Electron affinity and band gap of films that contain hafnium

Below are the electron affinity and band gap of 16 films that contain hafnium, all computed with HSE06@PBE using GPAW. All crystal structures had been relaxed with another method, PBEsol, before these runs.

```
crystal,crystal structure,film,electron affinity (eV),band gap (eV)
HfSnO4(010),–,"7 Å, O at the surface",5.04,3.9
Hf3Sn3S10O2(110),–,"8 Å, O at the surface",4.84,1.7
Zr3Hf3Se4O8(001),–,"8 Å, Se at the surface",4.33,2.6
Hf3Ge2O10(001),–,"8 Å, Ge at the surface",3.99,4.3
Hf2In2O7(010),C2/m,13.5 Å,3.98,4.3
ZrHfSO3(010),–,"10 Å, S at the surface",3.96,3.7
Hf2WO6(010),–,"8 Å, W at the surface",3.24,2.9
Hf3W2O10(001),–,"8 Å, W at the surface",2.98,1.4
HfSO(001),P2_13,5.6 Å,2.62,3.8
CaHfO2F2(11-20),R3m,5.5 Å,2.24,6.2
HfO2(001),–,"8 Å, Hf at the surface",1.68,4.8
HfNF(110),half-Heusler,9.1 Å,1.50,4.3
Zr2Hf3O10(001),–,"8 Å, Zr at the surface",1.37,4.9
Y2HfSiO7(010),Cm,4.6 Å,1.34,4.7
Zr3Hf2O10(100),–,"9 Å, Hf at the surface",1.31,5.0
Li2HfF6(10-10),P-31m,8.6 Å,0.91,9.7
```

HfSnO4(010) tops the table in electron affinity with 5.04 eV, while Li2HfF6(10-10) is at the bottom with 0.91 eV. A larger band gap tends to go with a smaller electron affinity. Not all crystals follow this. HfSnO4(010) has a larger band gap than Hf3W2O10(001) (3.9 eV against 1.4 eV) but a larger electron affinity (5.04 eV against 2.98 eV). Crystals that contain fluorine (3 in the table) average 1.55 eV in electron affinity, the rest 3.13 eV.